For 9 crystals of three elements, the density and mean nearest-neighbour distance given here come from PBEsol calculations run in VASP.

```
crystal   structure  density (g/cm³)  mean nearest-neighbour distance (Å)
MgTiO3         R-3c             3.92                               1.9565
Ga6AsP5        P3m1             4.37                               2.3598
MgSnO2        P-4m2             4.76                               2.0831
Ta2Se8I        I422             6.55                               2.5265
Ge5Pb2C        P3m1             6.87                               2.4219
W2Te3O3        Cmmm             7.17                               2.1902
Zr6FeTe2      P-62m             7.73                               2.7805
Nb6AlSb        Pm-3             8.38                               2.6328
ThSO         P4/nmm             8.95                               2.5663
```

Where the mean nearest-neighbour distance is larger, the density is mostly higher too. Ta2Se8I and W2Te3O3 go against this tendency: Ta2Se8I has the larger mean nearest-neighbour distance (2.5265 Å against 2.1902 Å), yet its density is lower (6.55 g/cm³ against 7.17 g/cm³).